Computed maximum shift of a host atom, outward shift of the neighbours and defect formation energy of selected selenium vacancies

The maximum shift of a host atom, outward shift of the neighbours and defect formation energy of 7 selenium vacancies are given in the table below. None of these values is measured: each was calculated with PBE+D3(BJ) in GPAW 26.7.0.

| crystal | crystal structure | defect | max. shift of a host atom (Å) | mean outward shift of neighbours (Å) | defect formation energy (eV) |
|---|---|---|---|---|---|
| BiSe | P-3m1 | Se vacancy (site 1 of 3), cell of 35 atoms | 0.254 | -0.3 | 1.3 |
| GaSe | P6_3mc | Se vacancy (site 3 of 4), cell of 47 atoms | 0.381 | -0.4 | 1.7 |
| TaWSe4 | P-6m2 | Se vacancy (next to 3 Ta), cell of 23 atoms | 0.137 | -0.1 | 3.0 |
| Ti2SeS3 | P3m1 | Se vacancy, cell of 23 atoms | 0.760 | 0.2 | 1.2 |
| W3MoSe6S2 | P3m1 | Se vacancy (site 6 of 6), cell of 35 atoms | 0.089 | -0.1 | 3.0 |
| MoSeS | P3m1 | Se vacancy (site 4 of 4), cell of 35 atoms | 0.043 | 0.0 | 2.8 |
| NbVSe4 | P-6m2 | Se vacancy (next to 3 V), cell of 23 atoms | 0.696 | 0.3 | 2.1 |

There is a general tendency for the maximum shift of a host atom to be smaller where the defect formation energy is higher. One exception concerns the Se vacancy in NbVSe4 and the Se vacancy in BiSe. The defect formation energy is higher for the Se vacancy in NbVSe4 (2.1 eV) than for the Se vacancy in BiSe (1.3 eV), while the maximum shift of a host atom of the Se vacancy in NbVSe4, at 0.696 Å, is larger than that of the Se vacancy in BiSe, at 0.254 Å. The defects are neutral, and their energies are given for atoms exchanged with the pure elements.